The net spin moments per atom of 13 crystals that contain silicon are shown below. They were computed with VASP 6.6.1 at the LDA level. The geometries come from an earlier relaxation with PBE. The mean atomic mass comes from the formula alone, not from the calculations.

| crystal | structure | mean atomic mass (u) | net moment per atom (μB) |
|---|---|---|---|
| TiCo6SiGe5 | P-6m2 | 61 | 0.000 |
| CaMnSi | P4/nmm | 41 | 0.588 |
| Nb2MnSi6 | C222 | 45 | 0.079 |
| LaCoSi | P4/nmm | 75 | 0.092 |
| Cr3SiO8 | Pmmm | 26 | 0.500 |
| Ru4SiGe | P-6m2 | 84 | 0.000 |
| Hf2TiMoSi2 | P2_1/m | 93 | 0.000 |
| VSiSnC | Pmm2 | 52 | 0.204 |
| Fe2SiO4 | spinel | 29 | 1.143 |
| Mn2FeSiC | P4/mmm | 41 | 0.373 |
| Co2SiO4 | spinel | 30 | 0.857 |
| Fe7Si4 | P-6m2 | 46 | 0.873 |
| Mn2SiGe | P2_1 | 53 | 0.468 |

The mean net spin moment per atom is 0.833 μB for the 3 crystals that contain oxygen. It is 0.268 μB for the rest. The table shows a tendency. The higher the mean atomic mass, the smaller the net spin moment per atom, in most cases. The tendency does not hold for Fe7Si4 and Cr3SiO8. The mean atomic mass of Fe7Si4 is higher: 46 u against 26 u. But its net spin moment per atom is larger: 0.873 μB against 0.500 μB.